**Computed band gap and density of crystals that contain oxygen**

Calculations with PBE in CP2K 2026.2 yield the band gap and density for 6 crystals that contain oxygen. These values make up the table.

| crystal | band gap (eV) | density (g/cm³) |
|---|---|---|
| InCo2CuO4 (C2/m) | 0.00 | 6.656 |
| ScTaSn2O6 (Pmm2) | 1.74 | 6.485 |
| La2ScInO6 (P2_1/c) | 4.02 | 6.274 |
| ScAlIn2O6 (P4/mmm) | 0.00 | 5.559 |
| ZrTi2GeO8 (P-1) | 1.35 | 4.824 |
| Cd2ClOF (Cmme) | 0.96 | 4.134 |

At 6.656 g/cm³, the density of InCo2CuO4 is the highest in the table. At the other end stands Cd2ClOF, with 4.134 g/cm³. Sorting the crystals by band gap leaves their densities without a recognizable pattern.